**Calculated volume per atom and band gap of crystals that contain zinc**

Here we look at 14 crystals that contain zinc. Their volume per atom and band gap were calculated in the unnamed code with r2SCAN, and the table below shows the results. The mean atomic mass in the table is not a result of the calculations, since it follows directly from the chemical formula.

<table>
<tr><th>crystal</th><th>volume per atom (Å³)</th><th>mean atomic mass (u)</th><th>band gap (eV)</th></tr>
<tr><td>Zn2SiO4 (spinel)</td><td>9.64</td><td>32</td><td>3.34</td></tr>
<tr><td>ZrTiZn2O6 (C2/m)</td><td>12.45</td><td>37</td><td>2.65</td></tr>
<tr><td>ZnAlPSe (R3m)</td><td>21.48</td><td>51</td><td>2.49</td></tr>
<tr><td>ZnTe (wurtzite)</td><td>28.58</td><td>96</td><td>1.83</td></tr>
<tr><td>CaZnO2 (P3m1)</td><td>14.55</td><td>34</td><td>1.82</td></tr>
<tr><td>ZnSn3O4 (P-1)</td><td>17.72</td><td>61</td><td>1.34</td></tr>
<tr><td>Zn5Te4Se (R3m)</td><td>27.38</td><td>92</td><td>1.18</td></tr>
<tr><td>Zn6TeSe5 (P3m1)</td><td>23.70</td><td>76</td><td>1.00</td></tr>
<tr><td>ZnAs2 (I4_122)</td><td>21.46</td><td>72</td><td>0.71</td></tr>
<tr><td>ScZnSi (P-6m2)</td><td>16.36</td><td>46</td><td>0.00</td></tr>
<tr><td>ZnPbS2 (I4/mcm)</td><td>21.04</td><td>84</td><td>0.00</td></tr>
<tr><td>ZnNiSb (half-Heusler)</td><td>16.96</td><td>82</td><td>0.00</td></tr>
<tr><td>ZnCo6GeC2 (P4/mmm)</td><td>10.10</td><td>52</td><td>0.00</td></tr>
<tr><td>Mg2ZnCuS4 (P4mm)</td><td>16.51</td><td>38</td><td>0.00</td></tr>
</table>

As for the volume per atom, the two ends of the range are marked by ZnTe with 28.58 Å³ and by Zn2SiO4 with 9.64 Å³. If you plot the mean atomic mass against the volume per atom, most points follow a rising trend, so a larger volume per atom usually means a higher mean atomic mass. Not every pair follows the trend. Compare ZnAlPSe and ZnNiSb: the volume per atom is 21.48 Å³ for ZnAlPSe and 16.96 Å³ for ZnNiSb, while the mean atomic mass is 51 u and 82 u, so here the mean atomic mass is lower for the crystal whose volume per atom is larger. A further exception is Mg2ZnCuS4. Its volume per atom of 16.51 Å³ is larger than that of ZnCo6GeC2, which has 10.10 Å³, but its mean atomic mass is lower, at 38 u compared with 52 u. For the 3 crystals in the table that contain tellurium, the volume per atom averages 26.55 Å³. The other crystals have a mean volume per atom of 16.21 Å³.